Distance to the site's neighbours, change in volume per atom and substitution energy of iridium-doped crystals, a worked exercise

We begin with a table of 10 iridium-doped crystals, giving the distance to the site's neighbours, change in volume per atom and substitution energy of each as calculated with SevenNet-0 in the program SevenNet 0.13.0.

| crystal | crystal structure | defect | mean distance to neighbours (Å) | change in volume (%) | substitution energy (eV) |
|---|---|---|---|---|---|
| Ti | hcp | Ir-doped, cell of 36 atoms | 2.856 | −1.42 | −2.425 |
| CoNiPt | P3m1 | Ir-doped, cell of 27 atoms | 2.639 | −0.50 | 0.014 |
| AlPt | P2_13 | Ir-doped, cell of 32 atoms | 2.595 | −0.34 | 0.094 |
| FeAs2 | Pnnm | Ir-doped, cell of 24 atoms | 2.510 | 2.73 | −0.396 |
| Co4NiSi10 | C2/m | Ir-doped, cell of 30 atoms | 2.476 | 2.44 | 0.179 |
| BaPtSi3 | I4mm | Ir-doped, cell of 25 atoms | 2.450 | −0.21 | 0.323 |
| LaRu4P12 | Im-3 | Ir-doped, cell of 34 atoms | 2.389 | 0.33 | −0.229 |
| CdS | zinc blende | Ir-doped, cell of 32 atoms | 2.341 | −1.32 | 2.081 |
| RuO2 | P4_2/mnm | Ir-doped, cell of 24 atoms | 2.000 | 0.29 | 0.615 |
| Si2N2O | Cmc2_1 | Ir-doped, cell of 60 atoms | 1.942 | 1.25 | 7.262 |

At one end of the range of substitution energies stands Ir-doped Si2N2O, with 7.262 eV. At the other end is Ir-doped Ti, with −2.425 eV. The substitution energy and the distance to the site's neighbours broadly move in opposite directions: the crystals with a higher substitution energy are, for the most part, those with a smaller distance to the site's neighbours.

Compare Ir-doped CoNiPt with Ir-doped FeAs2. The substitution energy of Ir-doped CoNiPt is higher (0.014 eV against −0.396 eV), while its distance to the site's neighbours is larger (2.639 Å against 2.510 Å). The 3 crystals that contain silicon have a mean substitution energy of 2.588 eV, while the others average −0.035 eV.